# Crystals of space group Cmcm and their calculated maximum atomic spin moment and band gap

We calculated the maximum atomic spin moment and band gap of 6 crystals of space group Cmcm with revTPSS, using VASP, and the results are collected in the following table. Structural relaxation had been carried out beforehand using PBE.

```
crystal  max. spin moment of an atom (μB)  band gap (eV)
FePO4                               4.078            0.0
TiFeO3                              3.629            0.0
VAsO4                               1.804            0.5
MnSO4                               4.594            2.0
VPO4                                1.841            0.4
FeSO4                               3.621            0.5
```

The largest maximum atomic spin moment in the table is that of MnSO4, at 4.594 μB, whereas VAsO4, at 1.804 μB, has the smallest. No clear relation between the maximum atomic spin moment and the band gap is apparent in these data. Separating the 3 crystals that contain iron from the others gives mean values of the maximum atomic spin moment of 3.776 μB and 2.746 μB, respectively.